The density, elastic constant C12 and lattice parameter a of 6 crystals of space group I4/mmm are given below. Each value is a calculated result. The calculations used PBE+D3(BJ) in CP2K.

| crystal | density (g/cm³) | C12 (GPa) | a (Å) |
|---|---|---|---|
| LaC2 | 5.4 | 89 | 3.9209 |
| Al3Sb | 4.4 | 78 | 4.1378 |
| Bi2SO2 | 8.9 | 75 | 3.8569 |
| Bi2SeO2 | 9.3 | 73 | 3.9226 |
| Bi2TeO2 | 9.4 | 70 | 4.0096 |
| InPb2 | 9.8 | 45 | 4.1452 |

The elastic constant C12 mostly falls as the density grows. A few crystals may break this pattern. An exception: LaC2 has a density of 5.4 g/cm³, above the 4.4 g/cm³ of Al3Sb. Its elastic constant C12, 89 GPa, is higher than the 78 GPa of Al3Sb. In the series Bi2SO2 75 GPa, Bi2SeO2 73 GPa, Bi2TeO2 70 GPa, one element moves down its group. The elastic constant C12 decreases every time. The highest elastic constant C12 belongs to LaC2, with 89 GPa. The lowest belongs to InPb2, with 45 GPa.